### Mean nearest-neighbour distance and maximum zone-centre phonon frequency without LO shift, crystals of space group R3m

Calculated mean nearest-neighbour distance and maximum zone-centre phonon frequency without LO shift for 10 crystals of space group R3m. Method MACE-MPA-0, program MACE.

| crystal | mean nearest-neighbour distance (Å) | max. phonon at Γ, no LO shift (cm⁻¹) |
|---|---|---|
| Cu3Ag3Sn2 | 2.7444 | 157 |
| Mn3Ni2Pd2 | 2.5685 | 247 |
| Ta2NbCo9 | 2.5031 | 267 |
| CoNi2Cu | 2.4822 | 271 |
| ZrNbSiN | 2.3452 | 378 |
| AlBAs2 | 2.2041 | 412 |
| MgIr4O8 | 2.0162 | 531 |
| Y2Sc2GaN5 | 2.2953 | 593 |
| HfNb3WC5 | 2.2376 | 663 |
| LuSc3AlN5 | 2.2260 | 670 |

- Of all entries, Cu3Ag3Sn2 has the largest mean nearest-neighbour distance and MgIr4O8 the smallest (2.7444 Å and 2.0162 Å).
- Where the maximum zone-centre phonon frequency without LO shift is higher, the mean nearest-neighbour distance is mostly smaller.
- Counterexample: maximum zone-centre phonon frequency without LO shift of Y2Sc2GaN5 is higher than that of AlBAs2 (593 cm⁻¹, 412 cm⁻¹), yet the mean nearest-neighbour distance of Y2Sc2GaN5 is larger (2.2953 Å, 2.2041 Å).